**Crystals that contain sodium: effective hole mass and band gap from calculation**

Using VASP, the effective hole mass and band gap of the 9 crystals that contain sodium collected in this table were computed with r2SCAN+rVV10. Structural relaxation had been carried out separately with r2SCAN, prior to the calculations reported here. The mean atomic mass is not a calculated result but follows directly from the chemical formula.

```json
[
  {"crystal": "Na2CaSiO4 (I-42m)", "hole mass (mₑ)": 3.96, "mean atomic mass (u)": 22.27, "band gap (eV)": 4.494},
  {"crystal": "NaTi2BiO6 (R3)", "hole mass (mₑ)": 2.40, "mean atomic mass (u)": 42.37, "band gap (eV)": 3.106},
  {"crystal": "NaInO2 (I-42d)", "hole mass (mₑ)": 0.97, "mean atomic mass (u)": 42.45, "band gap (eV)": 1.867},
  {"crystal": "NaInS2 (I-42d)", "hole mass (mₑ)": 0.70, "mean atomic mass (u)": 50.48, "band gap (eV)": 2.486},
  {"crystal": "NaZr2BiO6 (R3)", "hole mass (mₑ)": 3.44, "mean atomic mass (u)": 51.04, "band gap (eV)": 3.658},
  {"crystal": "NaSrIn3P4 (P-43m)", "hole mass (mₑ)": 0.27, "mean atomic mass (u)": 64.33, "band gap (eV)": 0.613},
  {"crystal": "NaHf2BiO6 (R3)", "hole mass (mₑ)": 2.85, "mean atomic mass (u)": 68.49, "band gap (eV)": 3.681},
  {"crystal": "NaInSe2 (I-42d)", "hole mass (mₑ)": 0.55, "mean atomic mass (u)": 73.94, "band gap (eV)": 1.912},
  {"crystal": "NaCdSb (P4/nmm)", "hole mass (mₑ)": 0.17, "mean atomic mass (u)": 85.72, "band gap (eV)": 0.428}
]
```

The smallest effective hole mass is found for NaCdSb (0.17 mₑ), the largest effective hole mass for Na2CaSiO4 (3.96 mₑ). There is a general tendency for the effective hole mass to be larger where the band gap is larger.

One deviation concerns NaInS2 and NaInO2, where the band gap is larger for NaInS2 (2.486 eV, compared with 1.867 eV for NaInO2) but the effective hole mass of NaInS2 (0.70 mₑ) is smaller than that of NaInO2 (0.97 mₑ). In NaTi2BiO6 2.40 mₑ, NaZr2BiO6 3.44 mₑ, NaHf2BiO6 2.85 mₑ, only one element changes, moving down its group, yet the effective hole mass neither rises nor falls all the way. The 5 crystals that contain oxygen have a mean effective hole mass of 2.72 mₑ, compared with 0.42 mₑ for the rest.